**Calculated defect formation energy and outward shift of the neighbours of point defects in crystals that contain nickel**

This table collects the calculated defect formation energy and outward shift of the neighbours of 11 point defects in crystals that contain nickel. UPET serves for all calculations, which use PET-OMat-S.

| crystal | crystal structure | defect | defect formation energy (eV) | mean outward shift of neighbours (Å) |
|---|---|---|---|---|
| Co2NiSi6 | Immm | Co-on-Ni antisite, cell of 36 atoms | −0.079 | −0.024 |
| Ni2Pt | CdI2 type | Ni-on-Pt antisite, cell of 27 atoms | 0.028 | −0.031 |
| FeNiPt2 | P4/mmm | Fe-on-Pt antisite, cell of 32 atoms | 0.243 | −0.040 |
| CoNi3Si8 | I4/mmm | Co-on-Si antisite, cell of 24 atoms | 0.550 | 0.137 |
| Hf2TiNiSi8 | Pm | Si vacancy (next to 2 Ni and 2 Si), cell of 23 atoms | 0.644 | −0.179 |
| Ni3S4 | Fd-3m | S vacancy, cell of 27 atoms | 0.727 | 0.177 |
| Sc2InNi2 | P4/mbm | Ni vacancy, cell of 29 atoms | 0.867 | 0.003 |
| NiPd | R-3m | Pd vacancy, cell of 31 atoms | 1.535 | −0.060 |
| VCoNiSi3 | R3m | V vacancy, cell of 23 atoms | 1.964 | 0.024 |
| NiPtSi | half-Heusler | Ni-on-Si antisite, cell of 24 atoms | 2.197 | 0.033 |
| La2Ni2Sn | P4/mbm | La vacancy, cell of 29 atoms | 3.132 | −0.099 |

The entries do not reveal a consistent dependence of the outward shift of the neighbours on the defect formation energy.

The defects here are neutral. Their energies assume that atoms are exchanged with the pure elements.